### Crystals of space group P4mm that contain platinum and their calculated density of states near the Fermi level, degree of spin polarisation near the Fermi level and net spin moment per atom

Using WC in FLEUR, we obtain the density of states near the Fermi level, degree of spin polarisation near the Fermi level and net spin moment per atom of 11 crystals of space group P4mm that contain platinum. The table below lists the results. The calculations start from crystal structures relaxed with PBEsol. The formula fixes the mean atomic mass, so this column does not depend on the calculations.

| crystal | mean atomic mass (u) | DOS within 0.2 eV of the Fermi level (states/eV per atom) | degree of spin polarisation (%) | net moment per atom (μB) |
|---|---|---|---|---|
| CoNiPtRu3 | 103 | 1.34 | 3 | 0.2 |
| MnFe2Ni5Pt2 | 85 | 1.30 | 32 | 1.2 |
| MnFeNiPt | 91 | 1.26 | 68 | 1.9 |
| Co3Ni3Pt2 | 93 | 1.15 | 57 | 1.0 |
| Co2NiPt | 93 | 1.11 | 73 | 1.1 |
| Co3Pd3Pt2 | 111 | 1.04 | 36 | 0.9 |
| CoNiCu3Pt | 84 | 1.03 | 57 | 0.4 |
| MnFe2Pd5Pt2 | 109 | 1.00 | 25 | 1.2 |
| CdFePtPb | 143 | 0.98 | 68 | 0.7 |
| Fe3CoNiPt | 80 | 0.97 | 63 | 1.8 |
| Mn3CoNiPt | 80 | 0.65 | 21 | 2.2 |

The degree of spin polarisation near the Fermi level is highest for Co2NiPt, at 73 %, and lowest for CoNiPtRu3, at 3 %. We find no clear connection between the density of states near the Fermi level and the degree of spin polarisation near the Fermi level of these crystals.